The following 7 point defects in crystals that contain tungsten were calculated with MACE-MPA-0+D3(BJ), using MACE 0.3.16. For each crystal the table shows the outward shift of the neighbours and maximum shift of a host atom.

| crystal | crystal structure | defect | mean outward shift of neighbours (Å) | max. shift of a host atom (Å) |
|---|---|---|---|---|
| WMoTeSe3 | P3m1 | Te-on-W antisite, cell of 24 atoms | 0.2 | 0.400 |
| WMoSeS3 | Cm | Se vacancy, cell of 35 atoms | 0.0 | 0.088 |
| WMo3S8 | Pmm2 | S vacancy (site 1 of 4), cell of 23 atoms | 0.0 | 0.083 |
| WMoSe4 | P-6m2 | Se vacancy (next to 3 Mo), cell of 23 atoms | 0.0 | 0.042 |
| WMoS4 | P-3m1 | S vacancy (site 3 of 4), cell of 47 atoms | 0.0 | 0.103 |
| W2Se3S | P3m1 | Se-on-S antisite, cell of 24 atoms | -0.1 | 0.110 |
| W3MoSe8 | Pmm2 | Se vacancy (site 1 of 4), cell of 23 atoms | -0.2 | 0.274 |

The maximum shift of a host atom is largest for the Te-on-W antisite in WMoTeSe3 (0.400 Å) and smallest for the Se vacancy in WMoSe4 (0.042 Å). For this set of crystals, the outward shift of the neighbours does not follow the maximum shift of a host atom in any obvious way. Of the crystals in the table, 4 contain sulfur. Their mean maximum shift of a host atom is 0.096 Å, while the others average 0.239 Å.